# Results for crystals of four elements: density of states near the Fermi level and Fermi velocity

The table below holds the density of states near the Fermi level and Fermi velocity of 16 crystals of four elements, obtained from WC calculations performed in Elk. Before the calculations, each crystal structure was relaxed with PBEsol. The mean atomic mass is not a calculated result but follows from the chemical formula.

| crystal | DOS within 0.2 eV of the Fermi level (states/eV per atom) | mean atomic mass (u) | mean Fermi velocity (×10⁵ m/s) |
|---|---|---|---|
| LiAlAgAu (F-43m) | 0.264 | 85 | 12.142 |
| LiGaCdPt (F-43m) | 0.291 | 96 | 10.912 |
| LiGaAuPt (F-43m) | 0.329 | 117 | 10.028 |
| LiGaAgPt (F-43m) | 0.323 | 95 | 9.951 |
| LiAlAuPb (F-43m) | 0.420 | 110 | 9.086 |
| GaTlTeSe (P4mm) | 0.410 | 120 | 6.446 |
| NbAlCoRh (P4mm) | 0.653 | 70 | 4.269 |
| NbWCN (P3m1) | 0.248 | 76 | 3.917 |
| HfMoCN (P3m1) | 0.357 | 75 | 3.578 |
| NbVCS (R3m) | 0.534 | 47 | 3.515 |
| TaAlCoRu (P4mm) | 0.570 | 92 | 3.285 |
| TiNbCN (P3m1) | 0.448 | 42 | 3.278 |
| HfMoPC (P3m1) | 0.445 | 79 | 3.209 |
| TiAlCoCu (P4mm) | 0.697 | 49 | 3.023 |
| LiNiSO (R3m) | 0.588 | 28 | 2.727 |
| TiNiPtRu (P4mm) | 1.069 | 101 | 2.136 |

TiNiPtRu has the highest density of states near the Fermi level in the table at 1.069 states/eV per atom, while NbWCN has the lowest at 0.248 states/eV per atom. In most cases, the density of states near the Fermi level is lower where the Fermi velocity is higher. The trend does not hold for NbAlCoRh and HfMoPC. Although the Fermi velocity of NbAlCoRh is higher (4.269 ×10⁵ m/s versus 3.209 ×10⁵ m/s), its density of states near the Fermi level, 0.653 states/eV per atom, is higher than that of HfMoPC, 0.445 states/eV per atom. Whether each of these crystals can actually be made is not addressed by such calculations. Some are known only as hypothetical structures.